The 10 films with (11-20) faces that contain sulfur in the following table were each treated with PET-OMAD-S in UPET 0.3.1, and the table shows the calculated surface energy and mean nearest-neighbour distance.

| crystal | crystal structure | film | surface energy (J/m²) | mean nearest-neighbour distance (Å) |
|---|---|---|---|---|
| Mg2Hg2SeS3(11-20) | R3m | 4.2 Å | 0.26 | 2.3857 |
| Pb2TeS(11-20) | R-3m | 4.4 Å | 0.25 | 2.7863 |
| Zn2SeS(11-20) | P3m1 | 5.9 Å | 0.41 | 2.3009 |
| MgHg2SeS2(11-20) | P3m1 | 8.4 Å | 0.29 | 2.4695 |
| CdZnS2(11-20) | P3m1 | 3.9 Å | 0.33 | 2.2990 |
| Cd2SeS(11-20) | R-3m | 5.9 Å | 0.73 | 2.6840 |
| MgZn2CdS4(11-20) | P3m1 | 3.9 Å | 0.39 | 2.2867 |
| Sn5Se4S(11-20) | R-3m | 6.3 Å | 0.55 | 2.7365 |
| CaPbS2(11-20) | R-3m | 4.1 Å | 0.44 | 2.6606 |
| LuCuS2(11-20) | P3m1 | 5.7 Å | 0.79 | 2.3196 |

The surface energy and the mean nearest-neighbour distance do not appear to be related in any clear way for these crystals. For the 3 crystals that contain magnesium, the mean surface energy comes to 0.31 J/m². For all other crystals it is 0.50 J/m².